### Crystals of space group I4/mmm: calculated elastic constant C33 and transverse speed of sound

In the table, calculated values of the elastic constant C33 and transverse speed of sound are given for 10 crystals of space group I4/mmm. The calculations were performed with the unnamed code at the r2SCAN level.

| crystal | C33 (GPa) | transverse speed of sound (km/s) |
|---|---|---|
| ZrCo2Si2 | 356.57 | 4.36 |
| Ba2Fe2H2Se2O | 64.95 | 2.47 |
| ThOs2Ge2 | 277.61 | 2.47 |
| TiCo2Si2 | 366.32 | 4.20 |
| LiAgO | 100.30 | 2.15 |
| TaNi3 | 355.56 | 2.89 |
| NiCu2Ag | 185.74 | 2.23 |
| TiAl3 | 236.63 | 5.33 |
| BaCu2S2 | 121.06 | 2.37 |
| LiNi8 | 249.11 | 3.29 |

The transverse speed of sound ranges from 2.15 km/s for LiAgO to 5.33 km/s for TiAl3. A higher elastic constant C33 is, in most cases, accompanied by a higher transverse speed of sound. A departure from this tendency is seen for TaNi3 and TiAl3. Although the elastic constant C33 of TaNi3 (355.56 GPa) is higher than that of TiAl3 (236.63 GPa), its transverse speed of sound is lower, at 2.89 km/s against 5.33 km/s. A pair with closely matching elastic constants C33 is formed by ZrCo2Si2 (356.57 GPa) and TaNi3 (355.56 GPa). Their transverse speeds of sound are nevertheless clearly apart, at 4.36 km/s and 2.89 km/s.